# Results for crystals with the hcp structure: Young's modulus and lattice parameter c

For 12 crystals with the hcp structure, the Young's modulus and lattice parameter c were calculated with r2SCAN using the unnamed code. The results are given in the table below.

\begin{tabular}{lrr}
\hline
crystal & Young's modulus (GPa) & c (Å) \\
\hline
Os & 692 & 4.3198 \\
Ru & 528 & 4.2649 \\
Fe & 502 & 3.8450 \\
Re & 471 & 4.4682 \\
Tc & 377 & 4.3832 \\
Be & 342 & 3.5585 \\
Zr & 106 & 5.1671 \\
Ag & 82 & 4.7980 \\
Al & 81 & 4.6938 \\
Lu & 75 & 5.4536 \\
Mg & 58 & 5.1067 \\
Na & 8 & 6.1704 \\
\hline
\end{tabular}

- A tendency was seen for the lattice parameter c to be smaller in crystals with a higher Young's modulus.
- Compared with Be, Os had a higher Young's modulus (692 GPa against 342 GPa) but a larger lattice parameter c (4.3198 Å against 3.5585 Å), contrary to the trend.
- Among these crystals, the Young's modulus reached its maximum of 692 GPa for Os and its minimum of 8 GPa for Na.